Below are 9 crystals that contain beryllium with their band gap, shear modulus and longitudinal speed of sound. The values come from PBE calculations run in VASP.

<table>
<tr><th>crystal</th><th>structure</th><th>band gap (eV)</th><th>shear modulus (GPa)</th><th>longitudinal speed of sound (km/s)</th></tr>
<tr><td>ZnBe3Se4</td><td>P-43m</td><td>2.8</td><td>43.90</td><td>5.4</td></tr>
<tr><td>BeCdSi2P4</td><td>I-4</td><td>1.4</td><td>51.84</td><td>6.8</td></tr>
<tr><td>BeCd2Se2S</td><td>Imm2</td><td>1.1</td><td>22.61</td><td>4.2</td></tr>
<tr><td>ZnBe2CdTeSe3</td><td>Pmm2</td><td>1.0</td><td>29.15</td><td>4.4</td></tr>
<tr><td>LiBeSb</td><td>P6_3/mmc</td><td>0.9</td><td>25.18</td><td>4.3</td></tr>
<tr><td>Be2Hg2SeS3</td><td>P3m1</td><td>0.5</td><td>24.42</td><td>4.0</td></tr>
<tr><td>Be2AlNi3</td><td>P-3m1</td><td>0.0</td><td>49.05</td><td>6.2</td></tr>
<tr><td>Be5Pd</td><td>F-43m</td><td>0.0</td><td>128.03</td><td>8.2</td></tr>
<tr><td>BePd</td><td>CsCl type</td><td>0.0</td><td>64.88</td><td>5.6</td></tr>
</table>

Among these crystals, Be5Pd has the highest longitudinal speed of sound (8.2 km/s) and Be2Hg2SeS3 the lowest longitudinal speed of sound (4.0 km/s). In most pairs of crystals, the one with the higher shear modulus also has the higher longitudinal speed of sound. Compare Be2Hg2SeS3 with BeCd2Se2S. With 24.42 GPa against 22.61 GPa, Be2Hg2SeS3 has the higher shear modulus. Its longitudinal speed of sound, however, is lower, at 4.0 km/s against 4.2 km/s. The 4 crystals that contain selenium have a mean longitudinal speed of sound of 4.5 km/s. For the others, the mean is 6.2 km/s.

With PBE, calculated band gaps tend to come out smaller than measured values. Whether all of these crystals can be made is not answered by such calculations. Some exist only on paper.